### Overview of crystals of space group P-6m2 with calculated minimum optical phonon frequency, elastic constant C11 and Young's modulus

We calculate the minimum optical phonon frequency, elastic constant C11 and Young's modulus of 9 crystals of space group P-6m2 with SevenNet-0, using SevenNet, and collect the values in the table below.

```
crystal    min. optical phonon at Γ (cm⁻¹)  C11 (GPa)  Young's modulus (GPa)
In2CdSnO6                           −114.7        163                     53
MgZnNF                                64.5        181                    107
FeCo9                                 43.8        192                    174
Hf4AlGaC2                             36.8        200                    140
AlCo2Ag                               72.9        200                    119
Co5Cu                                 41.6        307                    141
Co3Cu                                 44.8        329                    136
ZrWC2                                102.4        344                    254
Co6WMo                                87.4        385                    202
```

Where the elastic constant C11 is higher, the Young's modulus is mostly higher too. Co3Cu departs from this tendency: its elastic constant C11 is higher than that of FeCo9 (329 GPa against 192 GPa), yet its Young's modulus is lower (136 GPa against 174 GPa). The highest elastic constant C11 belongs to Co6WMo (385 GPa), the lowest to In2CdSnO6 (163 GPa).

Negative entries in the phonon table represent imaginary frequencies. Any such mode indicates that the structure, as given, is not stable.